## Young's modulus and minimum optical phonon frequency across crystals of space group Imm2

Values for Young's modulus and minimum optical phonon frequency of 12 crystals of space group Imm2 come from PBEsol calculations run in GPAW.

| crystal | Young's modulus (GPa) | min. optical phonon at Γ (cm⁻¹) |
|---|---|---|
| Ta2AsP | 287.68 | 131.3 |
| Al2GaSbAs2 | 91.51 | 66.1 |
| Si3GeSn2 | 101.63 | 55.9 |
| TaNbBi2 | 132.41 | 81.7 |
| TaNbP2 | 301.90 | 163.3 |
| MgZn2Se3 | 59.74 | 65.4 |
| Cd5TeSe2S2 | 44.54 | 32.2 |
| Cd2HgTe2S | 38.97 | 22.7 |
| GaIn4Sb5 | 57.84 | 35.4 |
| Al3In2AsP4 | 99.16 | 59.4 |
| TaMoC2 | 489.83 | 202.8 |
| Al2GaAs3 | 101.27 | 80.4 |

The minimum optical phonon frequency and the Young's modulus tend to move together: higher minimum optical phonon frequency, higher Young's modulus. Al2GaSbAs2 breaks the pattern relative to Si3GeSn2, with a higher minimum optical phonon frequency (66.1 cm⁻¹ vs 55.9 cm⁻¹) but a lower Young's modulus (91.51 GPa vs 101.63 GPa).